The following table holds the basal-plane product of resistivity and mean free path, electron mean free path at 300 K, electron–phonon coupling constant and Drude plasma energy of 10 crystals that contain molybdenum. All values come from calculations with r2SCAN in the unnamed code.

| crystal | structure | basal-plane product of resistivity and mean free path (×10⁻¹⁶ Ω m²) | electron mean free path at 300 K (nm) | electron–phonon coupling λ | Drude plasma energy (eV) |
|---|---|---|---|---|---|
| W2Mo | I4/mmm | 8.1 | 16.1 | 0.30 | 7.7 |
| Ru3Mo | P-6m2 | 5.2 | 4.0 | 0.82 | 7.1 |
| TaNbMo | I4mm | 5.8 | 6.9 | 0.54 | 6.9 |
| Ir3Mo | P-6m2 | 6.0 | 5.1 | 0.50 | 6.8 |
| Ti2RuMo | P4/mmm | 6.3 | 6.9 | 0.48 | 6.6 |
| Mo2SiP | P-6m2 | 12.6 | 7.7 | 0.32 | 4.4 |
| TaWMoAs3 | R3 | 14.9 | 5.7 | 0.35 | 4.4 |
| TaMoN | R3m | 10.6 | 2.3 | 0.92 | 4.3 |
| Pt4Mo | I4/m | 12.0 | 4.9 | 0.36 | 4.1 |
| ZrMoN2 | P-6m2 | 16.8 | 3.0 | 0.55 | 2.8 |

Among the crystals, W2Mo reaches the longest electron mean free path at 300 K with 16.1 nm, while TaMoN shows the shortest electron mean free path at 300 K with 2.3 nm. The electron–phonon coupling constant and the electron mean free path at 300 K tend to run in opposite directions: where the electron–phonon coupling constant is larger, the electron mean free path at 300 K is usually shorter. A comparison of TaNbMo and Pt4Mo runs against this tendency. TaNbMo has the larger electron–phonon coupling constant of the two (0.54 against 0.36), while its electron mean free path at 300 K (6.9 nm) is longer than that of Pt4Mo (4.9 nm).